### Density of states near the Fermi level, mean nearest-neighbour distance and work function of films with (0001) faces that contain silver

We run PBEsol calculations in Quantum ESPRESSO 7.5 on 8 films with (0001) faces that contain silver and collect their density of states near the Fermi level, mean nearest-neighbour distance and work function in the table below.

| crystal | crystal structure | film | DOS within 0.2 eV of the Fermi level (states/eV per atom) | mean nearest-neighbour distance (Å) | work function (eV) |
|---|---|---|---|---|---|
| TiAg(0001) | – | 9 Å, Ag at the surface | 1.07 | 2.78 | 3.95 |
| Ag(0001) | P6_3/mmc | 4.7 Å | 0.30 | 2.87 | 4.54 |
| In3Ag2(0001) | P-3m1 | 11.7 Å | 0.40 | 2.86 | 4.09 |
| CdAg3(0001) | P6_3/mmc | 7.1 Å | 0.32 | 2.89 | 4.50 |
| AgAu2(0001) | – | 7 Å, Au at the surface | 0.30 | 2.85 | 5.00 |
| Ti3Ag(0001) | P6_3/mmc | 4.8 Å | 1.84 | 2.75 | 4.28 |
| InAg2(0001) | – | 8 Å, Ag at the surface | 0.36 | 2.83 | 4.28 |
| LiAg(0001) | – | 10 Å, Ag at the surface | 0.36 | 2.67 | 4.06 |

When the work function goes up, the density of states near the Fermi level mostly goes down. Compare Ti3Ag(0001) with LiAg(0001). With 4.28 eV against 4.06 eV, Ti3Ag(0001) has the larger work function, yet its density of states near the Fermi level of 1.84 states/eV per atom comes out higher than the 0.36 states/eV per atom we find for LiAg(0001).